Computed values of mean nearest-neighbour distance and density in crystals of space group Cm

CP2K was used with PBE to calculate mean nearest-neighbour distance and density. The calculations cover 11 crystals of space group Cm. The table below gives the results. Unlike the other values, the mean atomic mass requires no calculation. The formula determines it.

```
crystal      mean atomic mass (u)  mean nearest-neighbour distance (Å)  density (g/cm³)
YSc5InN7                    37.61                               2.2462            5.102
Hf2CN                       95.75                               2.2711           13.205
AlGa3In2N6                  45.82                               1.9841            5.859
Ge2Bi2Te5                  133.47                               2.8935            6.460
Ga3InN4                     47.50                               1.9989            6.088
AlGa2P3                     43.23                               2.3848            3.417
AlGa2Sb2As                  80.81                               2.5828            4.772
TaNb2N3                     68.13                               2.2214           10.380
Al6Co2RhRu3                 57.16                               2.5236            7.350
HfTi2NbO8                   41.26                               1.9142            5.135
Sn2Bi2Se5                  116.69                               2.8385            6.259
```

As a rule, the mean atomic mass is higher in crystals whose mean nearest-neighbour distance is larger. YSc5InN7 and AlGa3In2N6 are an example of an exception. Although the mean nearest-neighbour distance of YSc5InN7 is larger, at 2.2462 Å against 1.9841 Å, its mean atomic mass is lower, at 37.61 u against 45.82 u. A further exception concerns AlGa2P3 and TaNb2N3. Of the two, AlGa2P3 has the larger mean nearest-neighbour distance: 2.3848 Å compared with 2.2214 Å. Yet the mean atomic mass of AlGa2P3 is lower than that of TaNb2N3: 43.23 u compared with 68.13 u. Compare YSc5InN7 with Hf2CN. Their mean nearest-neighbour distance values, 2.2462 Å and 2.2711 Å, are nearly the same. Their mean atomic mass values, 37.61 u and 95.75 u, are clearly different.

Volumes from PBE are usually slightly larger than measured. As a result, the densities are slightly too low. These calculations do not show whether all of the crystals can be made. Some of them exist only on paper.